Below are 10 crystals that contain molybdenum. Their minimum direct gaps come from calculations with LDA, run in FLEUR. These results rest on structures relaxed with rev-vdW-DF2, which is another method than the one used here. Unlike the other columns, the mean atomic mass was not computed. It is simply read off from the formula.

| crystal | minimum direct gap (eV) | mean atomic mass (u) |
|---|---|---|
| Mo2Te3S (P3m1) | 0.6 | 101 |
| Mo4TeSe5S2 (P3m1) | 0.5 | 81 |
| W3MoSe7S (P3m1) | 1.2 | 103 |
| MoTe2 (R3m) | 1.1 | 117 |
| WMo3Te8 (P-6m2) | 1.0 | 124 |
| MoTe2 (P6_3/mmc) | 1.0 | 117 |
| MoS2 (R3m) | 1.7 | 53 |
| Mo2TeSe2S (P3m1) | 0.8 | 85 |
| WMoTe4 (Pmma) | 0.8 | 132 |
| W3MoTe8 (P-6m2) | 0.9 | 139 |

Knowing the minimum direct gap of a crystal here tells us little about its mean atomic mass. The two are not clearly related. The minimum direct gap is largest for MoS2 (1.7 eV) and smallest for Mo4TeSe5S2 (0.5 eV).

Not every crystal in this list is known to be makeable. Calculations like these do not settle that question, and some of the crystals exist only on paper.